# Worked example: volume per atom, minimum optical phonon frequency and maximum zone-centre phonon frequency without LO shift of crystals of space group I4/mmm

The volume per atom, minimum optical phonon frequency and maximum zone-centre phonon frequency without LO shift of 12 crystals of space group I4/mmm appear in the table that follows. They come from calculations with PBE, carried out in the unnamed plane-wave code.

```json
[
  {"crystal": "Cs3Na2Br5", "volume per atom (Å³)": 42.8, "min. optical phonon at Γ (cm⁻¹)": -71, "max. phonon at Γ, no LO shift (cm⁻¹)": 144.4},
  {"crystal": "Cs2RbCl3", "volume per atom (Å³)": 42.2, "min. optical phonon at Γ (cm⁻¹)": 28, "max. phonon at Γ, no LO shift (cm⁻¹)": 125.2},
  {"crystal": "Nb2S5", "volume per atom (Å³)": 34.7, "min. optical phonon at Γ (cm⁻¹)": -48, "max. phonon at Γ, no LO shift (cm⁻¹)": 492.1},
  {"crystal": "BaMnBiAs", "volume per atom (Å³)": 28.9, "min. optical phonon at Γ (cm⁻¹)": 37, "max. phonon at Γ, no LO shift (cm⁻¹)": 201.6},
  {"crystal": "YAg2", "volume per atom (Å³)": 21.7, "min. optical phonon at Γ (cm⁻¹)": 99, "max. phonon at Γ, no LO shift (cm⁻¹)": 163.6},
  {"crystal": "LaAu2Si2", "volume per atom (Å³)": 19.8, "min. optical phonon at Γ (cm⁻¹)": 57, "max. phonon at Γ, no LO shift (cm⁻¹)": 408.3},
  {"crystal": "Ti2Cd", "volume per atom (Å³)": 18.5, "min. optical phonon at Γ (cm⁻¹)": 100, "max. phonon at Γ, no LO shift (cm⁻¹)": 268.3},
  {"crystal": "Pd2Pt", "volume per atom (Å³)": 15.4, "min. optical phonon at Γ (cm⁻¹)": 110, "max. phonon at Γ, no LO shift (cm⁻¹)": 188.6},
  {"crystal": "NbSi2", "volume per atom (Å³)": 14.8, "min. optical phonon at Γ (cm⁻¹)": 254, "max. phonon at Γ, no LO shift (cm⁻¹)": 325.9},
  {"crystal": "Ti2N2O", "volume per atom (Å³)": 14.3, "min. optical phonon at Γ (cm⁻¹)": 205, "max. phonon at Γ, no LO shift (cm⁻¹)": 743.6},
  {"crystal": "LiCuO", "volume per atom (Å³)": 11.7, "min. optical phonon at Γ (cm⁻¹)": 93, "max. phonon at Γ, no LO shift (cm⁻¹)": 592.5},
  {"crystal": "Sc4GaN5", "volume per atom (Å³)": 11.2, "min. optical phonon at Γ (cm⁻¹)": -69, "max. phonon at Γ, no LO shift (cm⁻¹)": 674.5}
]
```

The volume per atom and the maximum zone-centre phonon frequency without LO shift broadly move in opposite directions: the crystals with a larger volume per atom are, for the most part, those with a lower maximum zone-centre phonon frequency without LO shift. This does not hold for every pair. Although the volume per atom of Nb2S5 (34.7 Å³) is larger than that of Pd2Pt (15.4 Å³), the maximum zone-centre phonon frequency without LO shift of Nb2S5 is higher: 492.1 cm⁻¹ against 188.6 cm⁻¹. It is usual for PBE to give slightly larger volumes than those measured, so the densities it gives are slightly low. In the table, a negative phonon frequency stands for an imaginary one. An imaginary frequency tells us that the structure is not stable in this form.